This file covers 10 crystals of space group P3m1. Their elastic constant C11 and Young's modulus are results of calculations with MACE-MPA-0 in MACE, not measured values.

| crystal | C11 (GPa) | Young's modulus (GPa) |
|---|---|---|
| Ca8MgCdSe10 | 54.98 | 36.06 |
| MgCd2SeS2 | 75.40 | 40.88 |
| AlGa4In3Sb8 | 77.00 | 58.17 |
| PtSnPbC | 85.91 | 46.06 |
| Si3C | 100.79 | 103.51 |
| CaTiSeO2 | 132.95 | 104.91 |
| GaB2P3 | 160.81 | 121.57 |
| Ni2Ir3RuSi3 | 260.13 | 103.71 |
| Co3Ag2Ru | 278.73 | 155.71 |
| AlWMoC | 355.65 | 250.64 |

Of the crystals listed, AlWMoC has the highest elastic constant C11 (355.65 GPa) and Ca8MgCdSe10 the lowest (54.98 GPa). A higher elastic constant C11 goes, for most of the crystals, with a higher Young's modulus. PtSnPbC and AlGa4In3Sb8 run against the tendency: with an elastic constant C11 of 85.91 GPa against 77.00 GPa, PtSnPbC has the higher elastic constant C11, whereas its Young's modulus, 46.06 GPa against 58.17 GPa, is lower. The mean elastic constant C11 is 87.78 GPa for the 3 crystals that contain selenium and 188.43 GPa for the rest of the table.